# Crystals that contain oxygen: band gap and mean nearest-neighbour distance

The table lists the band gap and mean nearest-neighbour distance of 9 crystals that contain oxygen, calculated with PBEsol in the unnamed plane-wave code.

| crystal | structure | band gap (eV) | mean nearest-neighbour distance (Å) |
|---|---|---|---|
| Pd3TeO6 | R3 | 0.00 | 2.043 |
| Lu2WMoO8 | Immm | 0.00 | 1.973 |
| Ca3ZrOsO7 | I4mm | 0.00 | 2.089 |
| AlBi3O6 | Imm2 | 1.24 | 2.065 |
| Hf2TiO6 | Immm | 1.67 | 2.113 |
| LiMg6GaO8 | P4/mmm | 2.63 | 2.024 |
| SrZrO3 | P6_3/mmc | 3.36 | 2.170 |
| Ba2Hf3PbO9 | P4/mmm | 3.41 | 2.240 |
| LuAlO3 | R-3c | 5.08 | 1.943 |

Mean nearest-neighbour distance and band gap appear unrelated in these data.